# Table of mean nearest-neighbour distance and formation energy for crystals of four elements

Below are 8 crystals of four elements with their mean nearest-neighbour distance and formation energy. The values come from r2SCAN calculations in VASP.

| crystal | mean nearest-neighbour distance (Å) | formation energy (eV/atom) |
|---|---|---|
| MgSc4CdS8 (F-43m) | 2.516 | -1.9504 |
| Pd6Pt2SiGe7 (Cm) | 2.478 | -0.4632 |
| Ba3Hf2SnO9 (P-3m1) | 2.247 | -3.3505 |
| Ti2TaSiC2 (P-6m2) | 2.233 | -0.8634 |
| Ba2HfNbO6 (R-3m) | 2.230 | -3.4439 |
| KHf2AsO6 (Amm2) | 2.043 | -2.8429 |
| ZnCuSn2O6 (R3) | 2.024 | -1.5341 |
| MgZn4CdO6 (Cm) | 1.980 | -1.7584 |

At -0.4632 eV/atom, the formation energy of Pd6Pt2SiGe7 is the highest in the table. That of Ba2HfNbO6, -3.4439 eV/atom, is the lowest. No clear link between the mean nearest-neighbour distance and the formation energy can be seen here. The 3 crystals that contain hafnium have a mean formation energy of -3.2124 eV/atom. The others average -1.3139 eV/atom.